The table lists the transverse speed of sound, density, mean nearest-neighbour distance and band gap of 14 crystals that contain gallium. All values were calculated with r2SCAN in GPAW 26.7.0.

| crystal | transverse speed of sound (km/s) | density (g/cm³) | mean nearest-neighbour distance (Å) | band gap (eV) |
|---|---|---|---|---|
| GaAuHg2Te4 (I-4) | 1.488 | 7.5 | 2.713 | 0.000 |
| NaGa2TlTe4 (I422) | 1.536 | 6.0 | 2.844 | 1.278 |
| GaAs (NiAs type) | 1.796 | 6.3 | 2.676 | 0.000 |
| Ga2CdPbAs4 (I-42m) | 2.262 | 6.0 | 2.533 | 0.000 |
| Al2GaCd3As3Se3 (Cm) | 2.380 | 5.0 | 2.490 | 1.322 |
| Ga2AgAsS2 (I-4m2) | 2.386 | 4.8 | 2.392 | 0.624 |
| GaIn3As4 (P-43m) | 2.432 | 5.5 | 2.545 | 0.217 |
| Ga2InSb2P (I-4m2) | 2.482 | 5.3 | 2.576 | 0.299 |
| Ga2GeSe (I-42d) | 2.650 | 5.1 | 2.458 | 0.846 |
| LiGa2Ni (Heusler) | 2.862 | 6.8 | 2.532 | 0.000 |
| LiGa2Co (Heusler) | 2.935 | 6.9 | 2.522 | 0.000 |
| Ga2AsP (P-4m2) | 3.307 | 4.7 | 2.403 | 1.548 |
| AlGa2InAsP3 (Pm) | 3.316 | 4.2 | 2.403 | 1.363 |
| ZnBeGaCuS4 (I-4) | 3.340 | 3.9 | 2.196 | 2.367 |

There is a negative tendency. Where the transverse speed of sound is higher, the mean nearest-neighbour distance is mostly smaller. Compare LiGa2Co and Ga2AgAsS2. The transverse speed of sound of LiGa2Co is higher: 2.935 km/s against 2.386 km/s. But its mean nearest-neighbour distance is larger: 2.522 Å against 2.392 Å.